Calculated data: bulk modulus, formation energy, shear modulus and elastic constant C13 of 12 crystals that contain sodium. Method: PBE. Program: GPAW 26.7.0.

```
crystal            bulk modulus (GPa)  formation energy (eV/atom)  shear modulus (GPa)  C13 (GPa)
Na3Li3Bi2 (P3m1)                19.19                     -0.4180                 10.3          4
Na3As (P6_3/mmc)                22.33                     -0.4210                 13.2          6
Na3Li3Sb2 (P3m1)                21.91                     -0.4845                 10.7          4
NaAgTe (P4/nmm)                 29.05                     -0.5476                 11.3         22
NaYBi (I4/mmm)                  35.92                     -0.5891                 25.2         12
NaCuI2 (P4/mmm)                 25.89                     -0.6238                 11.0         19
Na3PSe4 (P-42_1c)               20.26                     -0.7602                  7.8         14
NaLiTe (P4/nmm)                 23.71                     -1.0004                 14.2         15
NaAgCl2 (P4/mmm)                33.00                     -1.1554                 11.2         24
NaCaLaI6 (P312)                 16.42                     -1.6184                  7.0         13
NaCaLaBr6 (P312)                20.34                     -2.0051                  8.8         16
NaNbO3 (P4/mbm)                129.89                     -2.5138                103.6         61
```

The 3 crystals that contain lithium have a mean elastic constant C13 of 8 GPa. The others have a mean elastic constant C13 of 21 GPa. A higher formation energy mostly goes with a lower elastic constant C13 in this table. NaAgTe goes against this: its formation energy is higher than that of NaCaLaI6 (-0.5476 eV/atom against -1.6184 eV/atom), yet its elastic constant C13 is higher (22 GPa against 13 GPa).